### Band gaps of crystals that contain fluorine

This entry gives band gaps for 10 crystals that contain fluorine. The values come from revPBE calculations in Quantum ESPRESSO. The crystal structures come from an earlier relaxation with PBEsol. Mean atomic mass comes from the formula alone, not from the calculations.

```
crystal     structure  mean atomic mass (u)  band gap (eV)
BaAlBO3F2       P-62c                  32.6            6.7
BaAlPO3F2       P-62c                  35.2            0.5
Mn2NF            R-3m                  35.7            0.0
Fe2NF            R-3m                  36.2            0.0
BaAlGaO3F2      P-62c                  40.0            4.3
BaAlAsO3F2      P-62c                  40.7            2.4
KLuF4            R-3m                  48.3            7.5
AlGaAg6F12       R-3m                  48.6            0.9
Cs2MnTlF6       Fm-3m                  63.9            0.0
AlGaAu6F12       R-3m                  75.3            0.2
```

For KLuF4 and AlGaAg6F12, the mean atomic mass is close (48.3 u, 48.6 u). The band gap is 7.5 eV for KLuF4 and 0.9 eV for AlGaAg6F12. In this table, mean atomic mass and band gap show no clear relation.